### Computed density of states near the Fermi level and elastic constant C33 for crystals of two elements

The table lists density of states near the Fermi level and elastic constant C33 for 10 crystals of two elements, all computed with LDA in VASP.

```
crystal	DOS within 0.2 eV of the Fermi level (states/eV per atom)	C33 (GPa)
MnFe2 (CdI2 type)	1.580	686.52
NiIr3 (P4/mmm)	1.089	479.96
VO2 (rutile)	0.776	456.21
MoAs (I4_1md)	0.693	270.44
TaC (P-62m)	0.628	568.05
WAs (I4_1md)	0.621	281.04
Al3W2 (I4/mmm)	0.466	304.87
TaP (P-62m)	0.353	305.00
Al2Cd (CdI2 type)	0.339	90.79
ZnHg (P4/mmm)	0.270	156.84
```

Crystals with a higher density of states near the Fermi level mostly have a higher elastic constant C33 too. Compare MoAs and TaP: the density of states near the Fermi level of MoAs is higher (0.693 states/eV per atom against 0.353 states/eV per atom), while its elastic constant C33 is lower (270.44 GPa against 305.00 GPa).